Bulk modulus, transverse speed of sound and mean nearest-neighbour distance for a set of crystals that contain arsenic

Here you will find 13 crystals that contain arsenic, each with its bulk modulus, transverse speed of sound and mean nearest-neighbour distance. None of these values are measured. They come from PBEsol calculations run in the unnamed code.

```
crystal,bulk modulus (GPa),transverse speed of sound (km/s),mean nearest-neighbour distance (Å)
Rb4CdAsP (R3m),14.9,1.5,3.01
AsNO (I2_12_12_1),39.9,2.6,1.75
AlGa3Bi3As (Pmm2),47.4,1.9,2.65
Zn3In3AsP2Te3 (Cm),55.9,2.2,2.47
Al2GaBiAs2 (P3m1),57.9,2.4,2.50
Ga3In3SbAs5 (Cm),58.0,2.3,2.51
In2AsP (Pm),60.5,2.3,2.57
GaIn3As2P2 (Pm),62.5,2.5,2.49
Ga3AlAs4 (P-4m2),70.3,2.9,2.45
Al3In2As2P3 (R3m),72.3,3.0,2.43
B3Sb2As (P3m1),114.2,4.0,2.17
Al2Ga3InAs2N4 (P1),129.6,3.5,2.04
Lu2VAsO8 (I-4m2),146.0,3.0,1.79
```

Of the crystals listed, Rb4CdAsP has the largest mean nearest-neighbour distance (3.01 Å) and AsNO the smallest (1.75 Å). Across the table, a larger mean nearest-neighbour distance tends to go with a lower transverse speed of sound. B3Sb2As and AsNO go against this tendency. B3Sb2As has the larger mean nearest-neighbour distance of the two (2.17 Å against 1.75 Å), yet its transverse speed of sound (4.0 km/s) is higher than that of AsNO (2.6 km/s).